### Formation energy, volume per atom and density computed for a set of crystals of space group C2/m

The table lists formation energy, volume per atom and density for 20 crystals of space group C2/m, calculated with r2SCAN in VASP. The mean atomic mass is not a result of the calculations, but follows directly from the chemical formula.

```
crystal       formation energy (eV/atom)  volume per atom (Å³)  mean atomic mass (u)  density (g/cm³)
Li2CO3                           −1.9511                   8.8                  12.3              2.3
MgV2O6                           −2.6899                  13.0                  24.7              3.2
Sc2Al2InN5                       −1.3488                  10.4                  32.9              5.2
Ca2HgC3N6                        −0.5738                  14.4                  33.4              3.8
ZrTi3N4                          −1.9397                  10.2                  36.4              5.9
HfTi6N7                          −1.9724                   9.9                  40.3              6.8
NbNO                             −1.9941                  13.5                  41.0              5.0
Ca2LaRuO6                        −2.6468                  13.9                  41.6              5.0
LiZr2S4                          −1.8132                  20.5                  45.4              3.7
NbMo5N6                          −0.6366                  10.1                  54.7              9.0
TlCu7O4                          −0.5219                  14.5                  59.4              6.8
W3Mo5N8                          −0.4242                  10.1                  71.5             11.8
NaSb2                            −0.2577                  33.3                  88.8              4.4
ZrHf5N6                          −1.9925                  11.6                  89.0             12.8
ZrWSn2Se8                        −0.6272                  26.7                  95.4              5.9
Ta6WSi7                          −0.0762                  15.9                 104.7             10.9
Cd5HgTe6                         −0.3501                  29.5                 127.4              7.2
Ag3Au5Sn8                        −0.0601                  23.1                 141.1             10.2
W3Mo2                            −0.0023                  15.9                 148.7             15.6
ZnCdPb10Te12                     −0.4526                  33.5                 157.5              7.8
```

The volume per atom ranges from 8.8 Å³ for Li2CO3 to 33.5 Å³ for ZnCdPb10Te12. As a rule, though not without exceptions, the volume per atom is larger for crystals whose mean atomic mass is higher. The comparison of W3Mo5N8 with Ca2HgC3N6 runs against the tendency: the mean atomic mass of W3Mo5N8 is higher (71.5 u against 33.4 u), whereas its volume per atom is smaller (10.1 Å³ against 14.4 Å³).

Whether every crystal considered here can be made is not something these calculations can establish, and some exist only on paper.